For 11 films that contain tin, the table gives surface energy and electron affinity. Everything in it was computed with PBEsol in Quantum ESPRESSO.

| crystal | crystal structure | film | surface energy (J/m²) | electron affinity (eV) |
|---|---|---|---|---|
| SnF2(001) | P2_12_12_1 | 8.2 Å | 0.102 | 2.180 |
| SnPb4Se3S2(11-20) | R-3m | 4.2 Å | 0.260 | 3.264 |
| GeSnTeS(11-20) | R3m | 8.2 Å | 0.292 | 4.053 |
| GeSnTe2(010) | Cm | 8.6 Å | 0.317 | 4.054 |
| KSn2AsBr2(11-20) | P-6m2 | 6.3 Å | 0.319 | 4.181 |
| SnS2(001) | Fd-3m | 10.4 Å | 0.391 | 5.131 |
| CdSnAs2(110) | I-42d | 4.3 Å | 0.467 | 4.222 |
| Li2SnO3(100) | Cmc2_1 | 5.0 Å | 0.604 | 3.711 |
| HfSnO4(100) | Cmmm | 10.2 Å | 1.123 | 6.159 |
| SnO2(100) | rutile | 11.9 Å | 1.280 | 6.629 |
| ZnSn2O5(001) | Cmcm | 5.1 Å | 1.875 | 5.961 |

As a rule, a larger electron affinity goes along with a higher surface energy in this table, though it doesn't hold for every pair. It doesn't hold for KSn2AsBr2(11-20) and Li2SnO3(100). With 4.181 eV against 3.711 eV, KSn2AsBr2(11-20) has the larger electron affinity of the two, yet its surface energy (0.319 J/m²) is lower than that of Li2SnO3(100) (0.604 J/m²).